Calculated c-axis product of resistivity and mean free path and Fermi velocity for crystals of two elements

For each of 11 crystals of two elements, the c-axis product of resistivity and mean free path and Fermi velocity were calculated with r2SCAN, using the unnamed plane-wave code, and are entered in the table.

```
crystal	structure	c-axis product of resistivity and mean free path (×10⁻¹⁶ Ω m²)	mean Fermi velocity (×10⁵ m/s)
Pt3Ir	P-6m2	6.4	3.170
YB2	I4/mmm	6.6	5.354
Nb2V	I4/mmm	6.0	3.984
CuPt	NiAs type	6.9	2.763
AuPt	R-3m	10.8	7.074
RhRu	WC type	5.2	4.707
IrW	P4/mmm	10.2	8.431
NbS	WC type	6.2	5.712
CuPt	P4/mmm	9.0	4.020
MgPd3	I4/mmm	20.5	3.122
HfCd3	I4/mmm	10.5	4.865
```

In this table the Fermi velocity and the c-axis product of resistivity and mean free path show no clear relation.